# Table of density and mean nearest-neighbour distance for crystals of space group Pm

In the table, 15 crystals of space group Pm are listed together with their density and mean nearest-neighbour distance, obtained from r2SCAN calculations performed in VASP. The mean atomic mass listed for each crystal is fixed by its formula rather than computed.

\begin{tabular}{lrrr}
\hline
crystal & density (g/cm³) & mean atomic mass (u) & mean nearest-neighbour distance (Å) \\
\hline
SiGeSn4P8 & 3.787 & 58.8 & 2.37 \\
Si5SnAs8 & 4.239 & 61.3 & 2.37 \\
AlGaB2N4 & 4.296 & 21.8 & 1.65 \\
Al2Ga2Sb3P & 4.554 & 73.7 & 2.53 \\
TiSi2GeO8 & 4.773 & 25.4 & 1.82 \\
Ti5Nb2NiSi8 & 4.981 & 44.3 & 2.43 \\
Al2In2AsN3 & 5.399 & 50.1 & 2.03 \\
AlGa7C6 & 5.700 & 41.9 & 2.00 \\
Bi2SbAs5Te6 & 6.606 & 120.0 & 2.77 \\
TiMoCN & 6.996 & 42.5 & 2.09 \\
HfTiMo2Si4 & 7.397 & 66.3 & 2.51 \\
TiRuWN3 & 10.174 & 62.5 & 2.06 \\
Ta2AlCN2 & 10.587 & 71.5 & 2.08 \\
HfTa2NbV2C4 & 10.639 & 78.3 & 2.14 \\
Ni2Ir2SiGe3 & 10.815 & 93.5 & 2.40 \\
\hline
\end{tabular}

In general, the mean nearest-neighbour distance is larger where the mean atomic mass is higher. This does not hold for Ta2AlCN2 compared with Ti5Nb2NiSi8. With a higher mean atomic mass, 71.5 u versus 44.3 u, Ta2AlCN2 nonetheless has a smaller mean nearest-neighbour distance, 2.08 Å versus 2.43 Å. Of the crystals listed, Bi2SbAs5Te6 has the largest mean nearest-neighbour distance, 2.77 Å, and AlGaB2N4 has the smallest mean nearest-neighbour distance, 1.65 Å.